Point defects in crystals that contain fluorine with their computed maximum atomic spin moment and maximum gap near the Fermi level

This entry collects 15 point defects in crystals that contain fluorine. For each one, the maximum atomic spin moment and maximum gap near the Fermi level were calculated with r2SCAN, and the runs were done in the unnamed plane-wave code. Be aware that the structures were not relaxed with the same method. The relaxation was done earlier with PBEsol.

| crystal | crystal structure | defect | max. spin moment of an atom (μB) | max. gap near the Fermi level (eV) |
|---|---|---|---|---|
| K2TiF6 | P-3m1 | K vacancy, cell of 26 atoms | 0.10 | 5.428 |
| RbBF4 | Cmcm | F vacancy (site 2 of 2), cell of 35 atoms | 0.13 | 5.306 |
| RbKAs2F12 | P-1 | Ge-doped, cell of 32 atoms | 0.15 | 6.085 |
| CsAs4F13 | I-4 | O-doped, cell of 36 atoms | 0.16 | 3.454 |
| RbKAlAgF6 | F-43m | K vacancy, cell of 39 atoms | 0.18 | 4.211 |
| CdPtF6 | R-3 | Cd vacancy, cell of 31 atoms | 0.24 | 2.183 |
| RbKAl2F8 | Cmmm | Ge-doped, cell of 24 atoms | 0.24 | 4.159 |
| BaInBO3F2 | P-62c | In vacancy, cell of 47 atoms | 0.43 | 3.507 |
| MgF2 | P4_2/mnm | F interstitial, cell of 25 atoms | 0.45 | 5.966 |
| CuSnF6 | P-1 | Pb-doped, cell of 32 atoms | 0.84 | 1.585 |
| Na2AlNiF7 | Imma | Al vacancy, cell of 43 atoms | 1.15 | 1.124 |
| CoF2 | P4_2/mnm | Li interstitial, −1.6% biaxial strain in the (001) plane, cell of 25 atoms | 2.53 | 1.213 |
| Li4Co3OF8 | Cm | F vacancy (site 6 of 8), cell of 47 atoms | 2.62 | 0.666 |
| Fe2TeSO8F2 | C2 | O vacancy (site 3 of 4), cell of 27 atoms | 3.91 | 1.230 |
| MnNiF4 | Cmmm | Bi-doped, cell of 24 atoms | 4.20 | 1.611 |

By and large, the maximum gap near the Fermi level and the maximum atomic spin moment move in opposite directions here: where the maximum gap near the Fermi level is larger, the maximum atomic spin moment is usually smaller. A case that breaks the pattern is the F interstitial in MgF2. Its maximum gap near the Fermi level of 5.966 eV is larger than the 3.454 eV of O-doped CsAs4F13, and yet its maximum atomic spin moment, at 0.45 μB, is larger than the 0.16 μB of O-doped CsAs4F13. Among these crystals, 4 contain potassium. Their mean maximum gap near the Fermi level is 4.971 eV, while the rest have a mean maximum gap near the Fermi level of 2.531 eV.